Calculated electron affinity and band gap of films with (100) faces

Calculated values of electron affinity and band gap are given below for 10 films with (100) faces. All were obtained with HSE03 in VASP 6.6.1. Relaxation of the structures had been carried out beforehand with r2SCAN.

| crystal | crystal structure | film | electron affinity (eV) | band gap (eV) |
|---|---|---|---|---|
| Zn2AgBO4(100) | I-42m | 7.1 Å | 5.35 | 1.859 |
| ZrHfTi2O8(100) | Imm2 | 10.1 Å | 4.94 | 2.997 |
| GaIn2SbAs2(100) | Imm2 | 6.5 Å | 4.37 | 0.791 |
| Al2Ga3As5(100) | I-4m2 | 8.0 Å | 3.89 | 1.559 |
| Ga3Sb2As(100) | I-4m2 | 8.5 Å | 3.88 | 0.973 |
| Cd5Te4Se(100) | I-4m2 | 9.1 Å | 3.82 | 1.906 |
| In5Sb3P2(100) | Imm2 | 4.4 Å | 3.50 | 1.838 |
| Sn4PbSe5(100) | I4/mmm | 4.2 Å | 3.39 | 1.576 |
| Sc5InN6(100) | C2/m | 14.3 Å | 2.78 | 0.988 |
| Sc3InN4(100) | I4/mmm | 11.3 Å | 2.30 | 2.090 |

Within this set, the electron affinity cannot be inferred from the band gap, as no clear relation between them is seen. If the table is divided, the 3 crystals that contain arsenic give a mean band gap of 1.108 eV, and the others give 1.893 eV. Values of the band gap range from 0.791 eV for GaIn2SbAs2(100) to 2.997 eV for ZrHfTi2O8(100).